Calculated density of states near the Fermi level and work function are given for 19 films that contain tungsten. The calculations used PBEsol and were run in VASP 6.6.1. The calculations were performed on structures previously relaxed with PBE.

```json
[
  {"crystal": "NbW2Mo(010)", "crystal structure": "Imm2", "film": "9.1 Å", "DOS within 0.2 eV of the Fermi level (states/eV per atom)": 0.712, "work function (eV)": 4.683},
  {"crystal": "TaWSi2Ge2(100)", "crystal structure": "C2/m", "film": "4.1 Å", "DOS within 0.2 eV of the Fermi level (states/eV per atom)": 0.880, "work function (eV)": 4.474},
  {"crystal": "WPb2(11-20)", "crystal structure": "P6_222", "film": "10.2 Å", "DOS within 0.2 eV of the Fermi level (states/eV per atom)": 0.749, "work function (eV)": 3.915},
  {"crystal": "TiW4(0001)", "crystal structure": "R-3m", "film": "9.2 Å", "DOS within 0.2 eV of the Fermi level (states/eV per atom)": 0.809, "work function (eV)": 4.256},
  {"crystal": "TiW5(010)", "crystal structure": "Cmmm", "film": "13.5 Å", "DOS within 0.2 eV of the Fermi level (states/eV per atom)": 0.646, "work function (eV)": 4.956},
  {"crystal": "TiW2(010)", "crystal structure": "Cmmm", "film": "20.2 Å", "DOS within 0.2 eV of the Fermi level (states/eV per atom)": 1.026, "work function (eV)": 4.639},
  {"crystal": "W2Si2GeSn(110)", "crystal structure": "–", "film": "9 Å, Sn at the surface", "DOS within 0.2 eV of the Fermi level (states/eV per atom)": 0.709, "work function (eV)": 4.489},
  {"crystal": "W2Si3Ge(010)", "crystal structure": "Amm2", "film": "9.2 Å", "DOS within 0.2 eV of the Fermi level (states/eV per atom)": 0.554, "work function (eV)": 4.468},
  {"crystal": "WMo3(0001)", "crystal structure": "R-3m", "film": "3.7 Å", "DOS within 0.2 eV of the Fermi level (states/eV per atom)": 1.473, "work function (eV)": 4.177},
  {"crystal": "TaW2N3(10-10)", "crystal structure": "P-62c", "film": "13.0 Å", "DOS within 0.2 eV of the Fermi level (states/eV per atom)": 0.515, "work function (eV)": 4.430},
  {"crystal": "Ta2WCN2(010)", "crystal structure": "Amm2", "film": "9.2 Å", "DOS within 0.2 eV of the Fermi level (states/eV per atom)": 0.582, "work function (eV)": 4.510},
  {"crystal": "TaW(010)", "crystal structure": "Cmmm", "film": "9.3 Å", "DOS within 0.2 eV of the Fermi level (states/eV per atom)": 0.806, "work function (eV)": 4.840},
  {"crystal": "WSiGe(100)", "crystal structure": "Cmcm", "film": "9.3 Å", "DOS within 0.2 eV of the Fermi level (states/eV per atom)": 0.526, "work function (eV)": 4.499},
  {"crystal": "HfWN2(11-20)", "crystal structure": "P-6m2", "film": "8.8 Å", "DOS within 0.2 eV of the Fermi level (states/eV per atom)": 0.473, "work function (eV)": 4.271},
  {"crystal": "TiTa2W3(100)", "crystal structure": "P2/m", "film": "5.6 Å", "DOS within 0.2 eV of the Fermi level (states/eV per atom)": 1.261, "work function (eV)": 3.934},
  {"crystal": "Hf5Nb3W2C10(11-20)", "crystal structure": "–", "film": "8 Å, W at the surface", "DOS within 0.2 eV of the Fermi level (states/eV per atom)": 0.343, "work function (eV)": 3.911},
  {"crystal": "NbW(110)", "crystal structure": "–", "film": "9 Å, W at the surface", "DOS within 0.2 eV of the Fermi level (states/eV per atom)": 0.869, "work function (eV)": 4.772},
  {"crystal": "NbWSi4(100)", "crystal structure": "C2/m", "film": "16.1 Å", "DOS within 0.2 eV of the Fermi level (states/eV per atom)": 0.451, "work function (eV)": 4.315},
  {"crystal": "W3Mo(0001)", "crystal structure": "R-3m", "film": "3.7 Å", "DOS within 0.2 eV of the Fermi level (states/eV per atom)": 1.063, "work function (eV)": 4.116}
]
```

In this table the work function is largest for TiW5(010) and smallest for Hf5Nb3W2C10(11-20), with values of 4.956 eV and 3.911 eV. Within this set, the density of states near the Fermi level does not follow the work function in any evident way.